**Calculated maximum zone-centre phonon frequency without LO shift, lattice parameter c and volume per atom for crystals of the WC type**

This table covers 7 crystals of the WC type. For each, the maximum zone-centre phonon frequency without LO shift, lattice parameter c and volume per atom were computed with MACE-MPA-0. MACE 0.3.16 was used.

```
crystal  max. phonon at Γ, no LO shift (cm⁻¹)   c (Å)  volume per atom (Å³)
ErLu                                     94.1  5.5106                29.828
RuW                                     103.4  4.4409                15.142
YTe                                     145.4  4.0164                29.335
HfGa                                    155.3  4.5298                19.631
MoSb                                    213.5  3.5209                19.516
CoPd                                    225.9  4.2557                13.447
CoCu                                    245.2  4.2266                11.439
```

On the whole, the volume per atom is smaller in crystals whose maximum zone-centre phonon frequency without LO shift is higher. The trend is not without exceptions. Against this tendency, the volume per atom of HfGa (19.631 Å³) is larger than that of RuW (15.142 Å³), although HfGa has a higher maximum zone-centre phonon frequency without LO shift (155.3 cm⁻¹ against 103.4 cm⁻¹). Of all entries, the volume per atom of ErLu is largest (29.828 Å³). That of CoCu is smallest (11.439 Å³).